Calculations with MS2 in GPAW give the band gaps of the 8 crystals of space group R3m listed in the table below. The structures used here are not relaxed with the present method but had been relaxed earlier with PBE+D3(BJ). One column stands apart: the mean atomic mass is fixed by the formula and is not a result of the calculations.

```
crystal  mean atomic mass (u)  band gap (eV)
GaS                      50.9           1.72
MoSeS                    69.0           0.78
NiICl                    73.7           0.98
GaSe                     74.3           1.25
WS2                      82.7           0.99
BiSbS3                   85.4           0.48
InSbSe3                  94.7           0.42
GaTe                     98.7           0.28
```

Of all the crystals in the table, GaS has the largest band gap, 1.72 eV, and GaTe the smallest, 0.28 eV. A larger band gap mostly goes together with a lower mean atomic mass in this table, although some crystals depart from this. Compare GaSe with MoSeS. The band gap is 1.25 eV for GaSe and 0.78 eV for MoSeS, so that of GaSe is larger. Even so, the mean atomic mass of GaSe, 74.3 u, is higher than that of MoSeS, 69.0 u. Along the series GaS 1.72 eV, GaSe 1.25 eV, GaTe 0.28 eV, in which a single element moves down its group, the band gap goes down with every step.